### Net spin moment per atom, density of states near the Fermi level and degree of spin polarisation near the Fermi level of crystals that contain nickel

Here we compare net spin moment per atom, density of states near the Fermi level and degree of spin polarisation near the Fermi level for 8 crystals that contain nickel. The values come from calculations with rSCAN, run in VASP. Each crystal structure was first relaxed with PBEsol, then used in these calculations. One column is different. The mean atomic mass comes from the formula, not from the calculations.

| crystal | net moment per atom (μB) | DOS within 0.2 eV of the Fermi level (states/eV per atom) | mean atomic mass (u) | degree of spin polarisation (%) |
|---|---|---|---|---|
| Fe6CoNi2Pd (P4mm) | 2.053 | 0.65 | 61.78 | 64 |
| Fe5Ni2Pt3 (P4/mmm) | 1.744 | 0.65 | 98.19 | 54 |
| MnFe2Ni2 (I4mm) | 1.960 | 0.57 | 56.80 | 30 |
| MnNi2Si (Heusler) | 1.050 | 0.52 | 50.10 | 25 |
| Fe2CoNi2 (I4mm) | 1.740 | 0.69 | 57.60 | 64 |
| MnNi2Sn (Heusler) | 1.087 | 0.50 | 72.76 | 23 |
| Fe3Ni2 (Fmmm) | 1.863 | 0.74 | 56.98 | 64 |
| FeCoNi2 (R3m) | 1.552 | 0.91 | 58.04 | 70 |

- There is a tendency here. Crystals with a higher degree of spin polarisation near the Fermi level mostly show a higher density of states near the Fermi level too.
- A mean degree of spin polarisation near the Fermi level of 26 % holds for the 3 crystals that contain manganese. The remaining crystals average 63 %.
- FeCoNi2 has the highest degree of spin polarisation near the Fermi level in the table, at 70 %. MnNi2Sn has the lowest degree of spin polarisation near the Fermi level, at 23 %.